### Minimum direct gap, effective electron mass and formation energy of crystals that contain carbon: calculated values

The table lists the minimum direct gap, effective electron mass and formation energy of 12 crystals that contain carbon, which I calculated with PBE in Quantum ESPRESSO 7.5.

| crystal | structure | minimum direct gap (eV) | electron mass (mₑ) | formation energy (eV/atom) |
|---|---|---|---|---|
| BPC2 | P222_1 | 0.79 | 0.41 | 0.185 |
| Si3SnC4 | Amm2 | 1.35 | 0.30 | 0.105 |
| SiGeC4N8 | P-43m | 4.41 | 1.16 | 0.000 |
| ZrSi2C3 | P6_3mc | 0.67 | 0.49 | -0.057 |
| HfSi6C7 | R3m | 1.41 | 1.20 | -0.176 |
| GeC2O6 | C222 | 4.15 | 0.74 | -0.889 |
| Si3CO8 | Cmmm | 2.02 | 0.52 | -1.687 |
| Na2CO3 | C2/m | 3.87 | 0.61 | -1.749 |
| SiCO4 | Cc | 6.55 | 0.58 | -1.765 |
| K2CO3 | C2/c | 3.77 | 0.60 | -1.799 |
| Na4SiCO6 | C2 | 2.85 | 0.56 | -1.892 |
| CaCO3 | Pnma | 4.74 | 1.42 | -2.293 |

Of all entries, CaCO3 shows the largest effective electron mass, at 1.42 mₑ, while the smallest effective electron mass belongs to Si3SnC4, at 0.30 mₑ. The effective electron mass and the minimum direct gap tend to go together: a larger effective electron mass mostly comes with a larger minimum direct gap. HfSi6C7 and SiCO4 go against this. HfSi6C7 has the larger effective electron mass of the two (1.20 mₑ against 0.58 mₑ), but its minimum direct gap of 1.41 eV is smaller than the 6.55 eV of SiCO4.